**Table of work function, mean nearest-neighbour distance and surface energy for films with (110) faces that contain zinc**

We calculate the work function, mean nearest-neighbour distance and surface energy of 9 films with (110) faces that contain zinc. We use PBEsol and run the calculations in Quantum ESPRESSO. The table below shows the results.

| crystal | crystal structure | film | work function (eV) | mean nearest-neighbour distance (Å) | surface energy (J/m²) |
|---|---|---|---|---|---|
| NbZn2Fe(110) | P4/mmm | 5.8 Å | 4.279 | 2.5581 | 2.03 |
| Zr2ZnPd(110) | P4/mmm | 4.8 Å | 4.407 | 2.8057 | 1.80 |
| TiZn(110) | CsCl type | 6.6 Å | 4.419 | 2.6607 | 2.10 |
| Mn2ZnAl(110) | P4/mmm | 3.8 Å | 4.426 | 2.5613 | 2.02 |
| TiZn2Pd(110) | P4/mmm | 4.2 Å | 4.480 | 2.6063 | 1.56 |
| Mn2ZnNi(110) | P4/mmm | 4.1 Å | 4.583 | 2.4323 | 1.82 |
| ZnNiSb(110) | half-Heusler | 8.3 Å | 4.651 | 2.4664 | 1.09 |
| ZnCdO2(110) | P4/mmm | 4.5 Å | 4.770 | 2.1386 | 0.57 |
| Zn2PdPt(110) | Pmmm | 6.6 Å | 4.970 | 2.5800 | 1.51 |

The surface energy and the work function tend to move in opposite directions. A higher surface energy usually goes with a smaller work function. Zr2ZnPd(110) has a surface energy of 1.80 J/m² and a work function of 4.407 eV. Mn2ZnAl(110) has a higher surface energy, 2.02 J/m². Its work function, 4.426 eV, is nonetheless larger. This pair goes against the trend. At the top of the surface energy scale stands TiZn(110), with 2.10 J/m². At the bottom stands ZnCdO2(110), with 0.57 J/m².